# Computed net spin moment per atom outside the frozen 4f shells and lattice parameter c, crystals of space group P6_3/mcm

Scope: 9 crystals of space group P6_3/mcm. Quantities: net spin moment per atom outside the frozen 4f shells and lattice parameter c. Method: PBE, run in VASP.

| crystal | net moment per atom, without frozen 4f (μB) | c (Å) |
|---|---|---|
| Tb5NiPb3 | 0.00 | 6.72 |
| Ho5NiPb3 | 0.00 | 6.65 |
| Ho5CoPb3 | 0.01 | 6.62 |
| Tm5NiPb3 | 0.00 | 6.58 |
| Dy3CoBi5 | 0.00 | 6.57 |
| Sm3VBi5 | 0.16 | 6.53 |
| Tb5CoBi3 | 0.02 | 6.50 |
| Er5Co3B | 0.15 | 6.32 |
| Sm3VSb5 | 0.14 | 6.31 |

The net spin moment per atom outside the frozen 4f shells and the lattice parameter c tend to move in opposite directions. Where the net spin moment per atom outside the frozen 4f shells is larger, the lattice parameter c is mostly smaller. Compare Ho5CoPb3 and Dy3CoBi5. The net spin moment per atom outside the frozen 4f shells is 0.01 μB for Ho5CoPb3 and 0.00 μB for Dy3CoBi5, and the lattice parameter c is 6.62 Å for Ho5CoPb3 and 6.57 Å for Dy3CoBi5. The crystal with the larger net spin moment per atom outside the frozen 4f shells thus has the larger lattice parameter c, against the tendency. Mean net spin moment per atom outside the frozen 4f shells: 0.00 μB for the 4 crystals that contain lead, 0.09 μB for the rest.